## Comparing elastic constant C44, minimum optical phonon frequency, bulk modulus and Debye temperature among crystals of three elements

Using UPET with PET-OMat-S, the elastic constant C44, minimum optical phonon frequency, bulk modulus and Debye temperature were calculated for 13 crystals of three elements, and the results are gathered in the table.

```
crystal          structure  C44 (GPa)  min. optical phonon at Γ (cm⁻¹)  bulk modulus (GPa)  elastic Debye temperature (K)
Ga2RhRu             P4/mmm      80.24                              102                 189                          395.4
TiTaMo2             P4/mmm       7.65                              111                 188                          187.2
MnFeP                P-62m     113.41                              159                 181                          560.4
TiBiO3    cubic perovskite      46.32                              -86                 179                          385.2
TaGeC2                 R3m      51.43                               99                 168                          424.6
HfFePd6             P4/mmm     100.33                               58                 167                          336.8
CoRuSi        half-Heusler      31.62                              234                 166                          284.4
NiIrSi4             P4/mmm      50.45                              122                 161                          336.3
AuIrS2                R-3m      19.00                               75                 113                          238.6
Al3B2P5                R3m      52.54                               77                 100                          626.4
Cr4AlS8              F-43m      57.83                              144                  76                          478.5
MgZn3Se4              P3m1      19.65                               41                  52                          260.3
KGeI3     cubic perovskite       8.16                             -101                  21                          157.5
```

- The Debye temperature and the elastic constant C44 tend to rise together, with a higher Debye temperature generally accompanied by a higher elastic constant C44.
- Still, there are departures from the trend, such as TaGeC2 and HfFePd6. Here TaGeC2 has the higher Debye temperature, at 424.6 K against 336.8 K, while its elastic constant C44 is lower, at 51.43 GPa against 100.33 GPa.
- Of all entries, MnFeP shows the highest elastic constant C44, 113.41 GPa, and TiTaMo2 the lowest, 7.65 GPa.
- Although HfFePd6 and NiIrSi4 are almost identical in Debye temperature (336.8 K versus 336.3 K), they differ noticeably in elastic constant C44 (100.33 GPa versus 50.45 GPa).

The phonon frequencies below follow the usual convention, with imaginary frequencies written as negative numbers. A structure with such a value is not stable in the form shown.